# Worked example with crystals of three elements: bulk modulus, elastic constant C44, longitudinal speed of sound and Poisson's ratio

Here we look at 10 crystals of three elements. For each one, the table gives the bulk modulus, elastic constant C44, longitudinal speed of sound and Poisson's ratio as calculated with optPBE-vdW using VASP.

```
crystal                    bulk modulus (GPa)  C44 (GPa)  longitudinal speed of sound (km/s)  Poisson's ratio
NaAlTe2 (I-42d)                            23         13                               2.989           0.3522
InCuO2 (R-3m)                             119         18                               5.228           0.3635
CuScO2 (R-3m)                             135         19                               6.642           0.3486
ZnBeTe2 (P3m1)                             48         23                               4.042           0.2582
AlAuTe2 (I-42d)                            48         23                               3.334           0.3379
SrAgO2 (P4/mmm)                            94         24                               5.065           0.2843
InCu2Au (P4/mmm)                          105         46                               3.529           0.3830
InAuPd2 (P4/mmm)                          131         65                               3.957           0.3338
InNi2Au (P4/mmm)                          137         76                               4.196           0.3266
BaSiO3 (cubic perovskite)                 179        206                               7.372           0.2200
```

The highest bulk modulus belongs to BaSiO3, at 179 GPa. At the other end sits NaAlTe2, whose bulk modulus of 23 GPa is the lowest in the table. As a general pattern, the longitudinal speed of sound tends to be higher where the bulk modulus is higher. Some crystals may not follow it. Looking closely, InAuPd2 and SrAgO2 do not fit the pattern. The bulk modulus is 131 GPa for InAuPd2 and 94 GPa for SrAgO2, while the longitudinal speed of sound is 3.957 km/s for InAuPd2 and 5.065 km/s for SrAgO2, so the longitudinal speed of sound of InAuPd2 is lower. Another counterexample comes from InCu2Au and ZnBeTe2. If you look at the bulk modulus, InCu2Au has the higher value (105 GPa against 48 GPa). Now look at the longitudinal speed of sound. Here InCu2Au has 3.529 km/s and ZnBeTe2 has 4.042 km/s, so the longitudinal speed of sound of InCu2Au is lower than that of ZnBeTe2. If we average separately, the 3 crystals that contain tellurium reach a mean bulk modulus of 40 GPa, and the rest reach 129 GPa.